Computed formation energy, volume per atom and density for crystals of four elements

For 10 crystals of four elements, the table lists formation energy, volume per atom and density. These are calculated values, obtained with PBE in VASP. The mean atomic mass isn't a calculated result, of course: it follows directly from the formula.

| crystal | formation energy (eV/atom) | mean atomic mass (u) | volume per atom (Å³) | density (g/cm³) |
|---|---|---|---|---|
| TiRu3CN3 (P3m1) | 0.1824 | 50.6 | 10.4 | 8.1 |
| Ga2B2Sb3P (Fmm2) | 0.1792 | 69.7 | 21.5 | 5.4 |
| In2B3PN4 (Imm2) | 0.0419 | 34.9 | 10.6 | 5.5 |
| GeSb2Te2S2 (Imm2) | -0.0664 | 90.8 | 31.4 | 4.8 |
| Ge4TeSeS2 (Pmmm) | -0.1242 | 70.2 | 22.7 | 5.1 |
| Li2TiCoAs2 (P-4m2) | -0.6638 | 45.1 | 16.1 | 4.7 |
| Y2Ru2SiGe (Pmn2_1) | -0.7610 | 80.1 | 18.5 | 7.2 |
| Ag4SiCO6 (C2) | -0.9026 | 47.3 | 16.2 | 4.8 |
| CsLuTi2O6 (P4/mmm) | -2.8092 | 50.0 | 12.3 | 6.7 |
| Ba2TaNbO6 (P4/mmm) | -2.9013 | 64.5 | 14.0 | 7.6 |

The volume per atom is largest for GeSb2Te2S2, at 31.4 Å³, and smallest for TiRu3CN3, at 10.4 Å³. If you compare two crystals, the one with the larger volume per atom usually has the higher mean atomic mass as well.

Take Li2TiCoAs2 and TiRu3CN3, which do not fit: the volume per atom of Li2TiCoAs2 is larger (16.1 Å³, against 10.4 Å³ for TiRu3CN3), whilst its mean atomic mass is lower (45.1 u, against 50.6 u). Ag4SiCO6 is another exception: its volume per atom is larger than that of Ba2TaNbO6 (16.2 Å³ against 14.0 Å³), yet its mean atomic mass is lower (47.3 u against 64.5 u). If you take the 3 crystals that contain germanium, their mean volume per atom comes to 24.2 Å³, against 14.4 Å³ for the remainder.